The following table holds the minimum direct gaps of 12 crystals of two elements. The values come from calculations in GPAW with PBE+D3. The geometries had been relaxed with PBE before the present calculations. Unlike the other columns, the mean atomic mass comes directly from the formula.

```
crystal	structure	minimum direct gap (eV)	mean atomic mass (u)
Ga2Te3	Cc	0.68	104
HgTe	P3_121	0.72	164
AlH3	R-3c	2.27	8
BeSe	P4_2/mnm	4.14	44
GaP	zinc blende	1.65	50
Ge3N4	P31c	2.00	39
BeSe	wurtzite	4.11	44
ZnO	rock salt	1.96	41
SiO2	P3_221	6.07	20
HgTe	P3_221	0.72	164
SiO2	Pbcn	5.05	20
BeSe	zinc blende	4.16	44
```

The minimum direct gap is largest for SiO2 (P3_221), at 6.07 eV, and smallest for Ga2Te3, at 0.68 eV. As a tendency, the crystals with the larger minimum direct gaps have the lower mean atomic masses.

Compared with Ge3N4, BeSe (P4_2/mnm) has a larger minimum direct gap (4.14 eV against 2.00 eV) but a mean atomic mass that is higher (44 u against 39 u). This pair runs against the tendency. The mean minimum direct gap is 0.71 eV among the 3 crystals that contain tellurium and 3.49 eV among the others.